Distance to the site's neighbours and change in volume per atom of point defects in crystals that contain oxygen

Each of the 13 point defects in crystals that contain oxygen in the table was calculated with LDA in the unnamed plane-wave code, and the table gives the resulting distance to the site's neighbours and change in volume per atom.

| crystal | crystal structure | defect | mean distance to neighbours (Å) | change in volume (%) |
|---|---|---|---|---|
| AlGaBi2O6 | R3 | Sn-doped, cell of 40 atoms | 2.28 | -0.455 |
| SrTiO3 | cubic perovskite | Sn-doped, cell of 40 atoms | 1.99 | 1.672 |
| Cs2RbTaO8 | I-42m | F-doped, cell of 24 atoms | 2.03 | 2.381 |
| GaCuGe2O6 | R3 | In-doped, cell of 40 atoms | 2.11 | 2.224 |
| LiNbO2 | P6_3/mmc | N-doped, cell of 32 atoms | 2.07 | 0.749 |
| ZrTiO4 | I-4m2 | Ta-doped, −1% biaxial strain in the (001) plane, cell of 30 atoms | 1.97 | 1.073 |
| Ba2CuHgO4 | P4/mmm | Sb-doped, cell of 32 atoms | 1.93 | -1.035 |
| CoO | R-3m | Fe-doped, cell of 28 atoms | 2.08 | 0.381 |
| Hf2TiNbO8 | C2/m | 6.25% F | 2.11 | 0.579 |
| TiO2 | P4_2/mnm | Ta-doped, cell of 24 atoms | 1.97 | 1.971 |
| LaYNb2O8 | C2 | Ti-doped, cell of 24 atoms | 1.86 | -0.868 |
| SrTaNb2O6 | Amm2 | H-doped, cell of 30 atoms | 2.05 | -0.256 |
| Sr2HfSnO6 | C2/m | 4.17% F | 2.24 | 1.831 |

Knowing the change in volume per atom of a crystal in this set says little about its distance to the site's neighbours. Of all the entries, F-doped Cs2RbTaO8 reaches the largest change in volume per atom and Sb-doped Ba2CuHgO4 the smallest, with 2.381 % and -1.035 % respectively.